## Calculated maximum atomic spin moment and density of states near the Fermi level of films with (001) faces

With PBEsol in the unnamed code, the maximum atomic spin moment and density of states near the Fermi level were calculated for 12 films with (001) faces, and the table collects the results.

| crystal | crystal structure | film | max. spin moment of an atom (μB) | DOS within 0.2 eV of the Fermi level (states/eV per atom) |
|---|---|---|---|---|
| Ti2Co(001) | – | 10 Å, Ti at the surface | 0.00 | 1.4 |
| Nb2Cu3O8(001) | P-1 | 5.8 Å | 0.38 | 0.3 |
| Ni2Pt(001) | – | 12 Å, Ni at the surface | 0.82 | 1.7 |
| CoRu(001) | Cmcm | 7.8 Å | 1.33 | 1.5 |
| Fe2MoB4(001) | Immm | 6.2 Å | 1.45 | 0.6 |
| CoCu3(001) | C2/c | 5.3 Å | 1.65 | 0.9 |
| Ti2CrN3(001) | Immm | 8.8 Å | 1.78 | 0.4 |
| FeGe(001) | P2_13 | 9.2 Å | 1.86 | 1.0 |
| Sr2FeO3(001) | Immm | 12.4 Å | 2.33 | 0.5 |
| CrFe2MoSi4(001) | – | 9 Å, Cr at the surface | 2.55 | 0.8 |
| Fe(001) | bcc | 12.7 Å | 2.84 | 1.2 |
| Mn2Fe3(001) | – | 13 Å, Mn at the surface | 3.28 | 1.1 |

In this table, the maximum atomic spin moment and the density of states near the Fermi level show no clear connection. Among the crystals, 3 contain cobalt. Their mean density of states near the Fermi level is 1.3 states/eV per atom, that of the others 0.8 states/eV per atom.